# Results for crystals of space group P-3m1: elastic constant C33, Debye temperature and elastic constant C11

This table gives calculated values, not measured ones: the elastic constant C33, Debye temperature and elastic constant C11 of 14 crystals of space group P-3m1, obtained with PET-OMat-S in UPET.

```json
[
  {"crystal": "Ta2NbGe3", "C33 (GPa)": 160, "elastic Debye temperature (K)": 257.2, "C11 (GPa)": 199},
  {"crystal": "Zr8Al4CN3", "C33 (GPa)": 220, "elastic Debye temperature (K)": 497.9, "C11 (GPa)": 232},
  {"crystal": "Co2CuAuSn2", "C33 (GPa)": 202, "elastic Debye temperature (K)": 203.6, "C11 (GPa)": 206},
  {"crystal": "LaMg2Ge2", "C33 (GPa)": 63, "elastic Debye temperature (K)": 261.1, "C11 (GPa)": 86},
  {"crystal": "W3Mo5N8", "C33 (GPa)": 725, "elastic Debye temperature (K)": 641.1, "C11 (GPa)": 607},
  {"crystal": "Fe3Co4Ni2Sn3", "C33 (GPa)": 225, "elastic Debye temperature (K)": 230.5, "C11 (GPa)": 219},
  {"crystal": "VCrAs2", "C33 (GPa)": 250, "elastic Debye temperature (K)": 385.9, "C11 (GPa)": 106},
  {"crystal": "TiCrSb2", "C33 (GPa)": 86, "elastic Debye temperature (K)": 296.3, "C11 (GPa)": 123},
  {"crystal": "Sc5TiN6", "C33 (GPa)": 426, "elastic Debye temperature (K)": 877.4, "C11 (GPa)": 417},
  {"crystal": "Zn2NiO3", "C33 (GPa)": 278, "elastic Debye temperature (K)": 492.0, "C11 (GPa)": 275},
  {"crystal": "Pb3SeS2", "C33 (GPa)": 68, "elastic Debye temperature (K)": 198.9, "C11 (GPa)": 79},
  {"crystal": "HfNb2CN2", "C33 (GPa)": 357, "elastic Debye temperature (K)": 526.0, "C11 (GPa)": 391},
  {"crystal": "Nb2SiN3", "C33 (GPa)": 536, "elastic Debye temperature (K)": 710.4, "C11 (GPa)": 492},
  {"crystal": "NiPdSn2", "C33 (GPa)": 163, "elastic Debye temperature (K)": 251.4, "C11 (GPa)": 136}
]
```

In general, the elastic constant C11 rises with the elastic constant C33, although not in every case. The tendency does not hold between VCrAs2 and Ta2NbGe3: the elastic constant C33 is 250 GPa for VCrAs2 and 160 GPa for Ta2NbGe3, but the elastic constant C11 is 106 GPa for VCrAs2 and 199 GPa for Ta2NbGe3, so VCrAs2 has the lower elastic constant C11. Of all entries, W3Mo5N8 reaches the highest elastic constant C11 (607 GPa), while Pb3SeS2 shows the lowest (79 GPa).

These results do not establish that every crystal listed can be synthesised. Some are known only as calculated structures.